This log entry collects the electron affinity, ionisation energy and band gap of 7 films that contain oxygen, calculated at the HSE03 level in VASP. Structures were relaxed beforehand with PBEsol.

\begin{tabular}{lrrrrr}
\hline
crystal & crystal structure & film & electron affinity (eV) & ionisation energy (eV) & band gap (eV) \\
\hline
Na2SO4(010) & Fddd & 12.2 Å & 1.73 & 7.5 & 5.8 \\
ZrHfO4(001) & P2\_1/c & 10.7 Å & 2.60 & 7.5 & 4.9 \\
CoSbO4(110) & Imma & 8.4 Å & 4.66 & 7.4 & 2.7 \\
MgZnO2(110) & P4/mmm & 6.4 Å & 2.80 & 5.3 & 2.5 \\
La2Si3N4O3(100) & P-42\_1m & 7.8 Å & 1.88 & 4.4 & 2.5 \\
Bi2SO2(100) & I4/mmm & 3.8 Å & 3.10 & 5.4 & 2.3 \\
Cu2O(111) & Pn-3m & 7.3 Å & 3.86 & 5.6 & 1.7 \\
\hline
\end{tabular}

As a rule, though with exceptions, the band gap is larger in crystals whose ionisation energy is higher. An exception is Cu2O(111) against La2Si3N4O3(100). Its ionisation energy is higher (5.6 eV against 4.4 eV), yet its band gap is smaller (1.7 eV against 2.5 eV). ZrHfO4(001) and CoSbO4(110) have nearly the same ionisation energy (7.5 eV and 7.4 eV), but their band gap differs clearly: 4.9 eV against 2.7 eV.